## Maximum atomic spin moments of crystals of space group P-3m1

For 9 crystals of space group P-3m1, we calculated the maximum atomic spin moments with PBE, using CP2K 2026.2. The results are collected in the following table. For the geometry, we used structures that had already been relaxed with PBEsol. The mean atomic mass is taken from the formula of each crystal rather than from the calculations.

```
crystal      mean atomic mass (u)  max. spin moment of an atom (μB)
MnCrTe2                        91                              4.17
LaScMn2O6                      39                              3.93
Mn3Ga2Co6Ge                    61                              3.03
VCrAs2                         63                              3.01
Sr2MnPbO6                      53                              2.82
Sr2MnSiO6                      35                              2.79
ZrCrN2                         43                              2.50
Ti7CrN8                        31                              2.06
VCo2N3                         35                              0.00
```

On the whole, a larger maximum atomic spin moment tends to come with a higher mean atomic mass. An exception: LaScMn2O6 has a maximum atomic spin moment of 3.93 μB and VCrAs2 one of 3.01 μB, so the maximum atomic spin moment of LaScMn2O6 is larger. Even so, the mean atomic mass of LaScMn2O6 (39 u) is lower than that of VCrAs2 (63 u). The maximum atomic spin moment is largest for MnCrTe2 (4.17 μB) and smallest for VCo2N3 (0.00 μB). Splitting the table helps here: the 3 crystals that contain nitrogen have an average maximum atomic spin moment of 1.52 μB, the other crystals one of 3.29 μB. Whether all of these crystals can be made is not something these calculations answer. A few of them are known only on paper.